For 9 elemental crystals, we calculated the density and volume per atom with SCAN in VASP 6.6.1, and the results are collected in the table below.

```
crystal       density (g/cm³)  volume per atom (Å³)
Ir (fcc)                 23.5                  13.6
Os (hcp)                 23.1                  13.7
Pt (fcc)                 21.9                  14.8
W (fcc)                  19.2                  15.9
Hf (fcc)                 13.8                  21.4
Lu (bcc)                 10.4                  28.0
Ti (fcc)                  4.6                  17.3
Si (diamond)              2.3                  20.0
Ca (bcc)                  1.5                  43.5
```

- There is a clear tendency for the density to be lower in crystals whose volume per atom is larger.
- Exceptions do occur. Hf has a larger volume per atom than Ti (21.4 Å³ against 17.3 Å³), yet its density is higher (13.8 g/cm³ against 4.6 g/cm³).
- Although Hf has the larger volume per atom, it is the denser of the two because its atoms are heavier on average (178.49 u against 47.87 u for Ti). Density is the mean atomic mass divided by the volume per atom, so the higher mean mass outweighs the larger volume.
- For the 5 entries that have the fcc structure, the mean volume per atom is 16.6 Å³, against 26.3 Å³ for the others.
- Among the crystals listed, the largest volume per atom is found for Ca, at 43.5 Å³, while Ir has the smallest, at 13.6 Å³.